### Calculated formation energy, mean nearest-neighbour distance and band gap across crystals of two elements

We run SIESTA with revPBE+D3 on 11 crystals of two elements and report their calculated formation energy, mean nearest-neighbour distance and band gap in the table. The mean atomic mass does not come from the calculations but follows from the formula.

<table>
<tr><th>crystal</th><th>formation energy (eV/atom)</th><th>mean nearest-neighbour distance (Å)</th><th>band gap (eV)</th><th>mean atomic mass (u)</th></tr>
<tr><td>Al2O3 (C2/m)</td><td>-2.9693</td><td>1.795</td><td>4.6</td><td>20.4</td></tr>
<tr><td>Na2O (antifluorite)</td><td>-1.3531</td><td>2.435</td><td>1.9</td><td>20.7</td></tr>
<tr><td>Na2O (Pnma)</td><td>-1.3119</td><td>2.354</td><td>2.1</td><td>20.7</td></tr>
<tr><td>GeO2 (rutile)</td><td>-1.4704</td><td>1.917</td><td>0.8</td><td>34.9</td></tr>
<tr><td>GeO2 (Pbcn)</td><td>-1.4530</td><td>1.908</td><td>1.2</td><td>34.9</td></tr>
<tr><td>Ga2O3 (C2/m)</td><td>-1.8197</td><td>1.893</td><td>2.0</td><td>37.5</td></tr>
<tr><td>GaS (P-6m2)</td><td>-0.8008</td><td>2.371</td><td>1.5</td><td>50.9</td></tr>
<tr><td>BiF3 (P6_3/mmc)</td><td>-2.5283</td><td>2.387</td><td>5.0</td><td>66.5</td></tr>
<tr><td>BiF3 (Fm-3m)</td><td>-2.3609</td><td>2.516</td><td>3.8</td><td>66.5</td></tr>
<tr><td>GaSe (P-6m2)</td><td>-0.6504</td><td>2.481</td><td>0.6</td><td>74.3</td></tr>
<tr><td>BaS (rock salt)</td><td>-2.3704</td><td>3.212</td><td>2.5</td><td>84.7</td></tr>
</table>

At 5.0 eV, the band gap of BiF3 (P6_3/mmc) exceeds that of every other crystal here, and at 0.6 eV, the band gap of GaSe falls below all the rest. A higher formation energy tends to go with a smaller band gap in this set. One exception involves Na2O (Pnma) and GeO2 (rutile). The formation energy of Na2O (Pnma) is higher (-1.3119 eV/atom against -1.4704 eV/atom), but its band gap is larger (2.1 eV against 0.8 eV).